**Calculated values for crystals of space group R-3: formation energy and elastic constant C44**

The table that follows gives calculated values of formation energy and elastic constant C44 for 6 crystals of space group R-3. All calculations were run in MACE with MACE-MPA-0.

```
crystal	formation energy (eV/atom)	C44 (GPa)
Ni5CuSe6	-0.2163	16
ScGaBi2O6	-2.0608	41
ScAlBi2O6	-2.3474	51
Mn5CuSe6	-0.3737	17
ScInBi2O6	-1.9978	38
La2GaInO6	-2.7268	22
```

Broadly speaking, formation energy and elastic constant C44 move in opposite directions: the crystals whose formation energy is higher mostly show a lower elastic constant C44. Counter to this trend, the formation energy of ScGaBi2O6 (-2.0608 eV/atom) is higher than that of La2GaInO6 (-2.7268 eV/atom), and yet the elastic constant C44 of ScGaBi2O6 (41 GPa) is higher than that of La2GaInO6 (22 GPa).